### Table of minimum direct gap, volume per atom and formation energy for crystals of three elements

We ran PBEsol calculations in Quantum ESPRESSO for 9 crystals of three elements, and the table gives their minimum direct gap, volume per atom and formation energy.

| crystal | structure | minimum direct gap (eV) | volume per atom (Å³) | formation energy (eV/atom) |
|---|---|---|---|---|
| K3Na2Cl5 | Immm | 4.9 | 26.951 | -1.9210 |
| Al4AsP3 | P3m1 | 1.9 | 21.013 | -0.5328 |
| AgAuS | Cmcm | 0.3 | 19.772 | 0.0576 |
| Li5AgCl6 | P-3m1 | 3.4 | 16.963 | -1.6350 |
| HfNiGe | half-Heusler | 1.2 | 16.287 | -0.7933 |
| CaSeO4 | P6_222 | 3.8 | 16.189 | -1.7141 |
| PbZrO3 | Pnma | 2.6 | 13.911 | -2.5555 |
| Ba2Hf7O16 | R-3 | 4.3 | 12.796 | -3.5526 |
| SrTiO3 | P4/mbm | 1.9 | 11.800 | -3.2754 |

The volume per atom and the formation energy tend to rise together: a larger volume per atom usually comes with a higher formation energy. Compare K3Na2Cl5 with HfNiGe. With 26.951 Å³, K3Na2Cl5 has a larger volume per atom than HfNiGe (16.287 Å³), and still its formation energy of -1.9210 eV/atom is lower than that of HfNiGe, which is -0.7933 eV/atom. Of the crystals in the table, 4 contain oxygen. Their mean volume per atom is 13.674 Å³, and that of the others is 20.197 Å³.